This exercise uses calculated data for 8 crystals of space group P4mm that contain nickel. The table gives Poisson's ratio and elastic constant C13, obtained with PET-OMat-S in UPET 0.3.1.

| crystal | Poisson's ratio | C13 (GPa) |
|---|---|---|
| MnCo2Ni | 0.1749 | 81.6 |
| Ti2Al2Ni2CuRu | 0.3261 | 129.7 |
| Cd2Fe3Ni3C2 | 0.3230 | 107.5 |
| NbAlCoNi | 0.2986 | 143.8 |
| TaAlNiRu | 0.3603 | 179.1 |
| MnFeNi2 | 0.2560 | 104.2 |
| Ti2Ta2NiRu5 | 0.3139 | 147.8 |
| Al3NiCuRh | 0.2979 | 124.7 |

- Look at the column for the Poisson's ratio. Its largest entry, 0.3603, is that of TaAlNiRu. Its smallest entry, 0.1749, is that of MnCo2Ni.
- The elastic constant C13 and the Poisson's ratio go roughly hand in hand here. A higher elastic constant C13 generally comes with a higher Poisson's ratio.
- NbAlCoNi and Cd2Fe3Ni3C2 run against this tendency. Although NbAlCoNi has the higher elastic constant C13 (143.8 GPa, compared with 107.5 GPa for Cd2Fe3Ni3C2), its Poisson's ratio of 0.2986 is lower than the 0.3230 of Cd2Fe3Ni3C2.
- Split the table into two groups. The 3 crystals that contain ruthenium have a mean Poisson's ratio of 0.3334. The others have a mean of 0.2701.